Calculated values of the density of states near the Fermi level and degree of spin polarisation near the Fermi level are given below for 13 crystals of space group P4/nmm. They were obtained with PBE, using CP2K. Prior to these calculations, the structures had been relaxed with PBEsol. The column of mean atomic masses is derived from the formulae and does not depend on the calculations.

```
crystal  DOS within 0.2 eV of the Fermi level (states/eV per atom)  degree of spin polarisation (%)  mean atomic mass (u)
AlCo                                                         0.699                            33.34                    43
LiMnAs                                                       0.451                             6.80                    46
MnAlGe                                                       0.472                            18.75                    52
LaCrPO                                                       0.299                            24.61                    59
VMnAs                                                        0.932                             0.24                    60
NiCu                                                         1.035                            60.17                    61
LaCrAsO                                                      0.311                            34.02                    70
CdCoAs                                                       0.530                            10.64                    82
LaCrSbO                                                      0.382                            26.99                    82
LaMnAs                                                       0.669                            57.41                    90
LaCrBiO                                                      0.521                            11.96                   104
LiMnBi2                                                      0.659                            21.53                   120
MnCdBi2                                                      0.643                            33.97                   146
```

No clear relation between the density of states near the Fermi level and the degree of spin polarisation near the Fermi level can be discerned in this table. A mean density of states near the Fermi level of 0.378 states/eV per atom is obtained for the 4 crystals that contain oxygen, as compared with 0.677 states/eV per atom for the others.